## Calculated band gap and effective hole mass of crystals that contain oxygen

Below, 6 crystals that contain oxygen are listed together with their band gap and effective hole mass, which were obtained from PBE calculations in SIESTA. Relaxation of the crystal structures was carried out earlier with LDA. It should be kept in mind that the mean atomic mass is given by the formula alone.

| crystal | structure | mean atomic mass (u) | band gap (eV) | hole mass (mₑ) |
|---|---|---|---|---|
| Ba2ScTaO6 | P4/mmm | 60 | 1.1 | 1.562 |
| Ta2O5 | Pmm2 | 63 | 2.0 | 1.852 |
| Sr2TiSnO6 | P4mm | 44 | 3.2 | 1.108 |
| Ca3W2O9 | R-3c | 45 | 3.3 | 4.481 |
| Sr3Ca2O5 | C2/m | 42 | 3.3 | 0.815 |
| La2Si3O9 | P6_3/m | 36 | 4.5 | 2.622 |

Of all entries, La2Si3O9 has the largest band gap, at 4.5 eV, while Ba2ScTaO6 has the smallest, at 1.1 eV. Where the mean atomic mass is higher, the band gap is mostly smaller. One exception is given by Ta2O5, whose mean atomic mass (63 u) is higher than that of Ba2ScTaO6 (60 u) while its band gap (2.0 eV) is larger than that of Ba2ScTaO6 (1.1 eV).